## Computed formation energy and lattice parameter a for crystals of space group P31m that contain nitrogen

Calculations with MACE-MPA-0 in MACE 0.3.16 were carried out for 10 crystals of space group P31m that contain nitrogen. The resulting formation energy and lattice parameter a are summarized in the table. The mean atomic mass listed in the table is obtained from the formula alone, not from the calculations.

```
crystal       formation energy (eV/atom)   a (Å)  mean atomic mass (u)
Cd2BiTe6N                           0.13  7.3515                   121
Ga6As3P2N                          −0.29  6.6681                    60
ScGa3In2N6                         −0.47  5.8312                    47
AlGa3In2N6                         −0.47  5.7341                    46
YSc3Ga3In2N9                       −0.79  5.5504                    44
ScAl3In2N6                         −0.91  5.7142                    37
ScIn2B3N6                          −0.22  5.1920                    33
TiAlN                              −0.92  5.1213                    30
Al2GaB3N6                          −0.79  4.9896                    20
ScAl2B3N6                          −0.92  5.0859                    18
```

The largest lattice parameter a in the table is found for Cd2BiTe6N (7.3515 Å), and the smallest lattice parameter a for Al2GaB3N6 (4.9896 Å). Crystals with a higher mean atomic mass tend to have a larger lattice parameter a as well.

One deviation is seen for YSc3Ga3In2N9 compared with ScAl3In2N6: the mean atomic mass is higher for YSc3Ga3In2N9 (44 u) than for ScAl3In2N6 (37 u), whereas the lattice parameter a of YSc3Ga3In2N9 (5.5504 Å) is smaller than that of ScAl3In2N6 (5.7142 Å). A mean lattice parameter a of 5.0892 Å is obtained for the 3 crystals that contain boron, and one of 5.9958 Å for the rest.